Log entry, films that contain mercury: mean nearest-neighbour distance and band gap

We ran PBEsol calculations in VASP 6.6.1 on 18 films that contain mercury and collected their mean nearest-neighbour distance and band gap in the table below.

```json
[
  {"crystal": "KHg2(110)", "crystal structure": "–", "film": "9 Å, Hg at the surface", "mean nearest-neighbour distance (Å)": 3.151, "band gap (eV)": 0.000},
  {"crystal": "SrInHg(10-10)", "crystal structure": "–", "film": "9 Å, Hg at the surface", "mean nearest-neighbour distance (Å)": 3.148, "band gap (eV)": 0.000},
  {"crystal": "La3Cd4Hg2(11-20)", "crystal structure": "–", "film": "8 Å, Cd at the surface", "mean nearest-neighbour distance (Å)": 3.031, "band gap (eV)": 0.000},
  {"crystal": "K2ZnHg3(110)", "crystal structure": "–", "film": "9 Å, Zn at the surface", "mean nearest-neighbour distance (Å)": 2.990, "band gap (eV)": 0.000},
  {"crystal": "MgHg2(100)", "crystal structure": "I4/mmm", "film": "9.5 Å", "mean nearest-neighbour distance (Å)": 2.906, "band gap (eV)": 0.000},
  {"crystal": "K4HgP2(11-20)", "crystal structure": "R-3m", "film": "11.2 Å", "mean nearest-neighbour distance (Å)": 2.831, "band gap (eV)": 0.657},
  {"crystal": "BaSrHgAs2(11-20)", "crystal structure": "P3m1", "film": "4.6 Å", "mean nearest-neighbour distance (Å)": 2.791, "band gap (eV)": 0.743},
  {"crystal": "HgTe(100)", "crystal structure": "zinc blende", "film": "11.5 Å", "mean nearest-neighbour distance (Å)": 2.780, "band gap (eV)": 0.373},
  {"crystal": "HgCdTe2(11-20)", "crystal structure": "P3m1", "film": "4.6 Å", "mean nearest-neighbour distance (Å)": 2.732, "band gap (eV)": 1.926},
  {"crystal": "Mg4HgTe5(100)", "crystal structure": "I-4", "film": "15.3 Å", "mean nearest-neighbour distance (Å)": 2.732, "band gap (eV)": 0.753},
  {"crystal": "Hg5Te4S(100)", "crystal structure": "Imm2", "film": "9.1 Å", "mean nearest-neighbour distance (Å)": 2.663, "band gap (eV)": 0.674},
  {"crystal": "Zn3Hg2Te5(100)", "crystal structure": "I-4m2", "film": "4.4 Å", "mean nearest-neighbour distance (Å)": 2.614, "band gap (eV)": 1.484},
  {"crystal": "Hg5TeSe4(100)", "crystal structure": "I-4m2", "film": "4.4 Å", "mean nearest-neighbour distance (Å)": 2.602, "band gap (eV)": 0.982},
  {"crystal": "MgHg2Te2S(11-20)", "crystal structure": "P3m1", "film": "6.7 Å", "mean nearest-neighbour distance (Å)": 2.596, "band gap (eV)": 1.087},
  {"crystal": "CdHgTeS(11-20)", "crystal structure": "P3m1", "film": "6.6 Å", "mean nearest-neighbour distance (Å)": 2.552, "band gap (eV)": 1.353},
  {"crystal": "HgSe(11-20)", "crystal structure": "wurtzite", "film": "4.3 Å", "mean nearest-neighbour distance (Å)": 2.552, "band gap (eV)": 1.411},
  {"crystal": "Mg2ZnHgO4(110)", "crystal structure": "–", "film": "8 Å, Hg at the surface", "mean nearest-neighbour distance (Å)": 2.088, "band gap (eV)": 0.000},
  {"crystal": "AlGaHgO4(11-20)", "crystal structure": "R3m", "film": "6.3 Å", "mean nearest-neighbour distance (Å)": 1.880, "band gap (eV)": 1.676}
]
```

- No crystal in the table has a mean nearest-neighbour distance above that of KHg2(110) (3.151 Å) or below that of AlGaHgO4(11-20) (1.880 Å).
- On the whole, the band gap goes down as the mean nearest-neighbour distance goes up. Expect some exceptions.
- An exception to watch for is HgCdTe2(11-20). Its mean nearest-neighbour distance of 2.732 Å is above the 2.088 Å of Mg2ZnHgO4(110), and still its band gap (1.926 eV) is larger than that of Mg2ZnHgO4(110) (0.000 eV).
- HgTe(100) and HgCdTe2(11-20) have nearly the same mean nearest-neighbour distance, 2.780 Å and 2.732 Å, but clearly different values of the band gap, 0.373 eV and 1.926 eV.